**Table of electron affinity, mean nearest-neighbour distance and ionisation energy for sheets that contain selenium**

Using r2SCAN as implemented in the unnamed plane-wave code, the electron affinity, mean nearest-neighbour distance and ionisation energy were computed for 6 sheets that contain selenium. The table summarizes these values.

| crystal | electron affinity (eV) | mean nearest-neighbour distance (Å) | ionisation energy (eV) |
|---|---|---|---|
| ZnGa2Se4 | 4.1 | 2.41 | 5.0 |
| Sc3AsTe5Se | 4.8 | 2.75 | 5.4 |
| AlInSe2 | 3.6 | 2.55 | 5.5 |
| Bi5SbTe2Se7 | 4.9 | 2.90 | 5.9 |
| ZrPtSn2Se4S4 | 5.4 | 2.53 | 6.3 |
| ZrSnSe2S2 | 6.2 | 2.62 | 6.5 |

As a rule, though not without exceptions, the crystals whose electron affinity is larger are also those whose ionisation energy is higher. The comparison of ZnGa2Se4 with AlInSe2 runs against this pattern. Although ZnGa2Se4 has a larger electron affinity (4.1 eV versus 3.6 eV), its ionisation energy of 5.0 eV is lower than that of AlInSe2 (5.5 eV). The largest electron affinity in the table belongs to ZrSnSe2S2 (6.2 eV), while AlInSe2 has the smallest (3.6 eV).